# Bulk modulus and elastic constant C13 computed for a set of crystals of space group P-6m2

Computed values of the bulk modulus and elastic constant C13 are given for 9 crystals of space group P-6m2. We used PET-MAD-S 1.6 within UPET. The mean atomic mass is not a computed result. It follows directly from the chemical formula.

```
crystal       bulk modulus (GPa)  mean atomic mass (u)  C13 (GPa)
NaSr2AsI2                  25.60                 87.83         10
KSr2AsI2                   22.77                 90.51         12
Ta2Nb3N5                  279.78                 71.07        113
HfTiN2                    234.20                 63.59         76
LaMg2Te3F                  56.26                 84.19         27
LiY6In                     38.45                 81.90         20
Li2TaNbN2Cl2               80.14                 48.33         13
KSr2AsCl2                  26.50                 60.03         13
RbSr2AsI2                  22.40                 98.24         14
```

Among these crystals, the elastic constant C13 is highest for Ta2Nb3N5 (113 GPa). It is lowest for NaSr2AsI2 (10 GPa). Crystals with a higher elastic constant C13 tend to have a higher bulk modulus. The trend is not strict. LiY6In and Li2TaNbN2Cl2 form an exception. LiY6In leads in elastic constant C13, with 20 GPa against 13 GPa. Its bulk modulus is lower nonetheless, with 38.45 GPa against 80.14 GPa.